**Calculated elastic constant C11, maximum zone-centre phonon frequency without LO shift and longitudinal speed of sound of crystals that contain iodine**

For 11 crystals that contain iodine, the elastic constant C11, maximum zone-centre phonon frequency without LO shift and longitudinal speed of sound were determined by calculation. The method was PET-OMat-S and the code was UPET 0.3.1. The mean atomic mass is not a calculated quantity but follows directly from the chemical formula.

| crystal | C11 (GPa) | mean atomic mass (u) | max. phonon at Γ, no LO shift (cm⁻¹) | longitudinal speed of sound (km/s) |
|---|---|---|---|---|
| Li2IBr (P4/mmm) | 42 | 55.2 | 242 | 3.3 |
| CsPbI3 (cubic perovskite) | 35 | 144.2 | 61 | 2.3 |
| Na3I2Br (P-6m2) | 27 | 67.1 | 188 | 2.7 |
| Ba2PI (R-3m) | 44 | 108.1 | 199 | 3.1 |
| CsSrI3 (cubic perovskite) | 30 | 120.2 | 129 | 2.3 |
| TlGeI3 (cubic perovskite) | 44 | 131.5 | 59 | 2.6 |
| MgHf2IN3 (P4/mmm) | 294 | 78.6 | 684 | 4.7 |
| KGeI3 (cubic perovskite) | 42 | 98.5 | 62 | 3.0 |
| SrZrPI (R3m) | 80 | 84.2 | 311 | 3.8 |
| Na4SrSe2I2 (P4/mmm) | 24 | 65.7 | 245 | 2.9 |
| K3BaSe2I (P4/mmm) | 41 | 77.1 | 142 | 3.2 |

On the whole, the data show a positive tendency, with a higher maximum zone-centre phonon frequency without LO shift mostly found alongside a higher longitudinal speed of sound. K3BaSe2I and Na4SrSe2I2 run counter to this tendency. The longitudinal speed of sound of K3BaSe2I (3.2 km/s) exceeds that of Na4SrSe2I2 (2.9 km/s), whereas the maximum zone-centre phonon frequency without LO shift of K3BaSe2I (142 cm⁻¹) is lower than that of Na4SrSe2I2 (245 cm⁻¹).